### Densities of crystals that contain caesium

This table lists the densities of 10 crystals that contain caesium. The values were calculated with PBE in VASP. The mean atomic mass depends only on the chemical formula. It is therefore not a calculated property.

\begin{tabular}{lrrr}
\hline
crystal & structure & density (g/cm³) & mean atomic mass (u) \\
\hline
CsH6 & P6/mmm & 1.28 & 19.85 \\
CsC2 & CdI2 type & 6.25 & 52.31 \\
CsBe3Ag & P4/mmm & 3.25 & 53.56 \\
CsRuSi3 & cubic perovskite & 4.76 & 63.65 \\
CsAs3 & Cu3Au type & 5.65 & 89.42 \\
CsGaAg2 & R-3m & 5.36 & 104.59 \\
Cs4Zn & Pm-3m & 2.11 & 119.40 \\
CsBa & P4/nmm & 2.70 & 135.12 \\
Cs3Ta & Cu3Au type & 4.48 & 144.92 \\
Cs2Ta & P6/mmm & 5.92 & 148.92 \\
\hline
\end{tabular}

The highest density in the table belongs to CsC2 (6.25 g/cm³). The lowest density belongs to CsH6 (1.28 g/cm³). The mean atomic mass does not show a clear connection to the density here.